# Computed ionisation energy, electron affinity and minimum direct gap of films with (11-20) faces that contain hydrogen

Here are 6 films with (11-20) faces that contain hydrogen with their ionisation energy, electron affinity and minimum direct gap, calculated with PBE using VASP 6.6.1. For the geometries, I used structures relaxed with PBEsol.

```
crystal,crystal structure,film,ionisation energy (eV),electron affinity (eV),minimum direct gap (eV)
AlH3(11-20),R-3c,4.4 Å,6.43,3.3,3.2
Na2HCl(11-20),R-3m,5.6 Å,4.60,1.6,3.0
Sr2PH(11-20),P3m1,4.4 Å,3.19,1.7,1.5
BaAlSiH(11-20),P3m1,10.8 Å,3.71,3.2,0.8
AgHF2(11-20),R-3m,7.4 Å,5.97,4.1,1.9
Y2H2C(11-20),P-3m1,3.6 Å,2.57,1.7,0.9
```

Broadly speaking, a crystal with a higher ionisation energy also has a larger minimum direct gap, but the pattern is not strict. Against this, BaAlSiH(11-20) has a higher ionisation energy than Sr2PH(11-20) (3.71 eV against 3.19 eV), while its minimum direct gap is smaller: 0.8 eV against 1.5 eV.